# Computed density of states near the Fermi level and Fermi velocity for a set of crystals of space group Pmm2 that contain nitrogen

We compute the density of states near the Fermi level and Fermi velocity of 6 crystals of space group Pmm2 that contain nitrogen with WC, using FLEUR, and collect the results in the table below. We relax all crystal structures with r2SCAN before these calculations. The mean atomic mass column reflects the composition only and is not a result of the calculations.

| crystal | mean atomic mass (u) | DOS within 0.2 eV of the Fermi level (states/eV per atom) | mean Fermi velocity (×10⁵ m/s) |
|---|---|---|---|
| BaPbNCl | 98 | 0.3 | 3.77 |
| TaNbCN | 75 | 0.5 | 3.64 |
| CrWN2 | 66 | 0.6 | 3.32 |
| TiNbN2 | 42 | 0.6 | 2.80 |
| NbVCN | 42 | 0.7 | 2.69 |
| TiNbCN | 42 | 0.8 | 2.58 |

The density of states near the Fermi level and the Fermi velocity run in opposite directions: where the density of states near the Fermi level is higher, the Fermi velocity is usually lower. With 3.77 ×10⁵ m/s, BaPbNCl reaches the highest Fermi velocity of the set. TiNbCN marks the other end with 2.58 ×10⁵ m/s.